## Maximum shift of a host atom and gap between filled and empty levels in a set of point defects in crystals that contain oxygen

Calculations with PBE, run in CP2K, provide the maximum shift of a host atom and gap between filled and empty levels of the 10 point defects in crystals that contain oxygen listed below.

| crystal | crystal structure | defect | max. shift of a host atom (Å) | gap between filled and empty levels (eV) |
|---|---|---|---|---|
| Zr2SiGeO8 | P-4m2 | Ge-on-Zr antisite, cell of 24 atoms | 0.18 | 3.73 |
| ZrHf3O8 | P2/m | Zr-on-Hf antisite (site 1 of 2), cell of 24 atoms | 0.03 | 3.69 |
| CeHfO4 | C2/c | Ce-on-Hf antisite, cell of 24 atoms | 0.26 | 1.91 |
| HfO2 | I4_1/amd | O vacancy, cell of 29 atoms | 0.04 | 1.48 |
| LiTi2BiO6 | Pmm2 | O vacancy (next to 2 Li and 2 Ti), cell of 29 atoms | 0.38 | 0.09 |
| GeSn3O8 | P2/m | Ge-on-Sn antisite (site 1 of 2), cell of 24 atoms | 0.13 | 0.04 |
| ScTaO4 | Cmmm | Ta-on-Sc antisite, cell of 24 atoms | 0.15 | 0.00 |
| ZrSO | P4/nmm | Li interstitial, cell of 25 atoms | 0.10 | 0.00 |
| SiGeO4 | I-4 | Cu interstitial, −2% biaxial strain in the (001) plane, cell of 31 atoms | 0.12 | 0.00 |
| HfGeO4 | Cmmm | Li interstitial, cell of 25 atoms | 0.19 | 0.00 |

The maximum shift of a host atom is largest for the O vacancy in LiTi2BiO6, with 0.38 Å, and smallest for the Zr-on-Hf antisite in ZrHf3O8, with 0.03 Å. The values of the gap between filled and empty levels and the maximum shift of a host atom vary independently of each other in this table, as far as can be seen. The Ge-on-Zr antisite in Zr2SiGeO8 and the Zr-on-Hf antisite in ZrHf3O8 have nearly the same gap between filled and empty levels, 3.73 eV and 3.69 eV, yet their maximum shifts of a host atom differ clearly, at 0.18 Å and 0.03 Å.